### Results for point defects in crystals that contain silicon: maximum gap near the Fermi level and defect formation energy

Calculations with HSE06 in VASP gave the maximum gap near the Fermi level and defect formation energy of 7 point defects in crystals that contain silicon. These values are collected in the table.

```
crystal     crystal structure                                     defect  max. gap near the Fermi level (eV)  defect formation energy (eV)
Si3Sn3N8                   C2  N vacancy (site 3 of 4), cell of 27 atoms                                1.20                         3.194
Si5SnN8                    Pm  N vacancy (site 4 of 8), cell of 27 atoms                                1.62                         1.800
Si4GeSnC4                 I-4        Si-on-Sn antisite, cell of 40 atoms                                1.71                        -1.022
ZrSi3Ge2N8                 Cc          Ge interstitial, cell of 29 atoms                                2.29                         3.724
SiGe4SnN8                 I-4        Si-on-Ge antisite, cell of 28 atoms                                3.28                        -2.323
CdSiSnO5                 C2/c        Si-on-Sn antisite, cell of 48 atoms                                3.93                        -2.386
Lu2Si2O7             P4_12_12  O vacancy (site 2 of 4), cell of 43 atoms                                4.07                         6.376
```

The defect formation energy is highest for the O vacancy in Lu2Si2O7 and lowest for the Si-on-Sn antisite in CdSiSnO5. The values are 6.376 eV and -2.386 eV. Sorting by the defect formation energy does not sort the maximum gap near the Fermi level in any clear way. The defects considered are neutral. Energies use the pure elements as the source and sink of atoms.